Using VASP with rev-vdW-DF2, we obtained the volume per atom, lattice parameter c, density and band gap of 8 crystals of space group Pnnm, listed in the table below.

\begin{tabular}{lrrrr}
\hline
crystal & volume per atom (Å³) & c (Å) & density (g/cm³) & band gap (eV) \\
\hline
CuCl2 & 22.6 & 3.2830 & 3.294 & 0.0 \\
WTeSe & 23.1 & 3.4174 & 9.354 & 0.8 \\
MnO2 & 9.2 & 2.8551 & 5.226 & 0.0 \\
FeTe2 & 21.1 & 3.8680 & 8.166 & 0.0 \\
FeSe2 & 16.5 & 3.5787 & 7.179 & 0.3 \\
MnS2 & 13.9 & 3.2216 & 4.746 & 0.0 \\
CoTe2 & 21.7 & 3.8927 & 8.022 & 0.0 \\
FeS2 & 13.4 & 3.3733 & 4.938 & 0.8 \\
\hline
\end{tabular}

In most pairs of crystals, the one with the larger lattice parameter c also has the higher density. Compare CuCl2 and MnO2: the lattice parameter c is 3.2830 Å for CuCl2 and 2.8551 Å for MnO2, while the density is 3.294 g/cm³ and 5.226 g/cm³. Against the tendency, the density of CuCl2 is lower. A further exception is CoTe2: its lattice parameter c of 3.8927 Å is larger than the 3.4174 Å of WTeSe, yet its density (8.022 g/cm³) is lower than that of WTeSe (9.354 g/cm³). Each step in FeS2 4.938 g/cm³, FeSe2 7.179 g/cm³, FeTe2 8.166 g/cm³ takes one element one period further down its group, and each step raises the density. The 3 crystals that contain tellurium have a mean density of 8.514 g/cm³, the others one of 5.077 g/cm³.